The table lists mean nearest-neighbour distance, density and minimum direct gap for 10 crystals of three elements, calculated with LDA in CP2K 2026.2.

```
crystal,structure,mean nearest-neighbour distance (Å),density (g/cm³),minimum direct gap (eV)
MgPb2Se3,P-3m1,2.88,7.5,0.4
Zn4Te3Se,Pm,2.52,5.8,0.8
NaInSe2,R-3m,2.80,5.3,1.1
B2AsP,Pm,1.97,4.3,1.3
MgSn5O6,P4mm,2.15,5.9,1.3
VTl3Se4,I-43m,2.58,7.5,1.4
B8PN7,Fmm2,1.47,2.3,2.2
GaBS2,P-6m2,2.06,3.7,2.2
BiVO4,I4_1/amd,1.82,6.4,2.5
GaAlN2,Pca2_1,1.89,4.8,3.2
```

In most pairs, the crystal with the larger minimum direct gap has the smaller mean nearest-neighbour distance. An exception appears with GaAlN2 (minimum direct gap 3.2 eV, mean nearest-neighbour distance 1.89 Å) and B8PN7 (minimum direct gap 2.2 eV, mean nearest-neighbour distance 1.47 Å): the crystal with the larger minimum direct gap, GaAlN2, has the larger mean nearest-neighbour distance. Of all entries, GaAlN2 has the largest minimum direct gap (3.2 eV) and MgPb2Se3 the smallest minimum direct gap (0.4 eV).